# Crystals that contain carbon: formation energy and mean nearest-neighbour distance

Calculated with PBEsol in VASP 6.6.1, the formation energy and mean nearest-neighbour distance of 10 crystals that contain carbon are collected in the table below.

| crystal | structure | formation energy (eV/atom) | mean nearest-neighbour distance (Å) |
|---|---|---|---|
| Zr4HfC2N3 | I4/mmm | -1.600 | 2.289 |
| Zr5P3C2 | R-3m | -1.186 | 2.463 |
| Ta2Cr2CN3 | C2/m | -0.734 | 2.062 |
| TaW3C2N2 | Pmm2 | -0.577 | 2.183 |
| Si7GeC8 | Cm | -0.190 | 1.889 |
| Ta2NbC3 | P3 | -0.140 | 2.156 |
| TaNb5C6 | P-6 | -0.130 | 2.154 |
| HfSi2SnC2 | Imm2 | -0.010 | 2.110 |
| Si4C3 | R-3m | 0.419 | 1.879 |
| GePbC2 | P3m1 | 1.030 | 2.001 |

Of all entries, Zr5P3C2 has the largest mean nearest-neighbour distance, at 2.463 Å, and Si4C3 the smallest, at 1.879 Å. Where the formation energy is higher, the mean nearest-neighbour distance tends to be smaller. One exception is Ta2NbC3: its formation energy is higher than that of Ta2Cr2CN3 (-0.140 eV/atom against -0.734 eV/atom), yet its mean nearest-neighbour distance is larger (2.156 Å against 2.062 Å).